# Calculated volume per atom, band gap, density and formation energy of crystals of space group P2_1/c

Below are calculated volume per atom, band gap, density and formation energy for 6 crystals of space group P2_1/c. The method throughout is r2SCAN+D4, and the code is the unnamed code.

| crystal | volume per atom (Å³) | band gap (eV) | density (g/cm³) | formation energy (eV/atom) |
|---|---|---|---|---|
| H3C4O | 9.97 | 3.0 | 1.40 | -0.164 |
| H3C4S | 11.55 | 2.7 | 1.49 | 0.010 |
| LiBeN | 8.31 | 3.2 | 2.00 | -1.031 |
| H3SeC4 | 12.17 | 2.5 | 2.22 | 0.097 |
| TeH3C4 | 13.56 | 2.1 | 2.73 | 0.178 |
| BeInN | 13.21 | 0.0 | 5.78 | -0.501 |

The density ranges from 1.40 g/cm³ for H3C4O up to 5.78 g/cm³ for BeInN. On the whole, the density goes down as the band gap goes up. Expect some exceptions. For LiBeN and H3C4O the rule breaks down. The band gap is 3.2 eV for LiBeN and 3.0 eV for H3C4O, while the density is 2.00 g/cm³ for LiBeN and 1.40 g/cm³ for H3C4O, so the density of LiBeN is higher.